Below are the Young's modulus and elastic constant C33 for 13 crystals that contain molybdenum, calculated with PET-OMat-S as implemented in UPET.

| crystal | structure | Young's modulus (GPa) | C33 (GPa) |
|---|---|---|---|
| TaMo3N4 | P-3m1 | 513.9 | 715.83 |
| ReMoO6 | P4/mbm | 279.2 | 544.97 |
| Co6WMo | P-6m2 | 335.1 | 460.31 |
| TaW5Mo2 | I4/mmm | 306.3 | 459.25 |
| TaNbCo12Mo2 | P-6m2 | 294.8 | 420.28 |
| CoPtMo2 | I4/mmm | 293.0 | 390.17 |
| TiMoCS | P-6m2 | 262.7 | 313.00 |
| NbAl3Mo4 | P4/mmm | 178.2 | 304.50 |
| TiMoN | I4_1md | 200.9 | 235.22 |
| SrMoGeO6 | P312 | 109.3 | 114.09 |
| TlMo6Te8 | R-3 | 56.5 | 111.75 |
| MnAl9CdMo | P-6m2 | 30.6 | 80.99 |
| TiNbMo2O10 | P4mm | 90.5 | 50.28 |

The Young's modulus spans from 30.6 GPa for MnAl9CdMo up to 513.9 GPa for TaMo3N4. Crystals with a higher Young's modulus tend to have a higher elastic constant C33 as well, though the trend is not strict. One pair that goes against the trend is TaW5Mo2 and ReMoO6. The Young's modulus is 306.3 GPa for TaW5Mo2 and 279.2 GPa for ReMoO6, while the elastic constant C33 is 459.25 GPa and 544.97 GPa, so the elastic constant C33 of TaW5Mo2 is lower despite its higher Young's modulus.

These results do not show whether each crystal can be made in practice, and some of them exist only on paper.